### Calculated maximum shift of a host atom and outward shift of the neighbours of point defects in crystals that contain germanium

The maximum shift of a host atom and outward shift of the neighbours given here for 14 point defects in crystals that contain germanium come from Tersoff calculations in LAMMPS.

| crystal | crystal structure | defect | max. shift of a host atom (Å) | mean outward shift of neighbours (Å) |
|---|---|---|---|---|
| Si3Ge | Cmcm | Si-on-Ge antisite, +2.4% biaxial strain in the (010) plane, cell of 32 atoms | 0.0 | -0.03 |
| Si4Ge | R-3m | Si-on-Ge antisite, cell of 30 atoms | 0.0 | -0.03 |
| Si7Ge | Cm | Si-on-Ge antisite, cell of 32 atoms | 0.0 | -0.03 |
| SiGe5 | Cm | Si-on-Ge antisite (site 3 of 5), +1.5% biaxial strain in the (11-20) plane, cell of 24 atoms | 0.0 | -0.03 |
| SiGe | Cmc2_1 | Ge-on-Si antisite, +2.4% biaxial strain in the (10-10) plane, cell of 32 atoms | 0.0 | 0.03 |
| Si5Ge2 | Cm | Ge-on-Si antisite (site 2 of 10), cell of 42 atoms | 0.0 | 0.03 |
| SiGe7 | P3m1 | Ge vacancy (site 2 of 7), cell of 31 atoms | 0.1 | 0.09 |
| Ge | P6_3/mmc | Ge vacancy, cell of 35 atoms | 0.1 | 0.11 |
| Si3Ge2 | Imm2 | Si vacancy (site 5 of 6), cell of 29 atoms | 0.1 | 0.14 |
| SiGe3 | Cm | Ge vacancy (site 3 of 9), cell of 35 atoms | 0.2 | 0.15 |
| Si5Ge3 | Amm2 | Si vacancy (site 1 of 4), cell of 31 atoms | 0.3 | 0.18 |
| Si3Ge7 | R3m | Si vacancy (site 2 of 3), cell of 29 atoms | 0.2 | 0.19 |
| Si2Ge | Cm | Si vacancy (site 3 of 8), cell of 35 atoms | 0.3 | 0.21 |
| Si5Ge | C2/m | Si vacancy (site 3 of 3), cell of 35 atoms | 0.2 | 0.23 |

The maximum shift of a host atom mostly follows the outward shift of the neighbours, being larger in crystals whose outward shift of the neighbours is larger. The Si vacancy in Si5Ge is an exception: its outward shift of the neighbours is larger than that of the Si vacancy in Si5Ge3 (0.23 Å against 0.18 Å), yet its maximum shift of a host atom is smaller (0.2 Å against 0.3 Å).